## Computed density, mean nearest-neighbour distance and band gap for crystals of space group Pma2

The table lists 6 crystals of space group Pma2 with their density, mean nearest-neighbour distance and band gap. All values were calculated with PBE in VASP.

\begin{tabular}{lrrr}
\hline
crystal & density (g/cm³) & mean nearest-neighbour distance (Å) & band gap (eV) \\
\hline
TaNbCN & 11.364 & 2.21 & 0.0 \\
LaGaPd2Sb & 8.343 & 2.72 & 0.0 \\
Ga2Tl2Te3Se & 6.704 & 2.81 & 0.5 \\
SiGeSn2N4 & 6.000 & 1.92 & 0.8 \\
RbKNb2O6 & 4.128 & 2.08 & 1.6 \\
Na2TeO3 & 3.685 & 2.05 & 2.6 \\
\hline
\end{tabular}

As a tendency, the density is lower in crystals whose band gap is larger.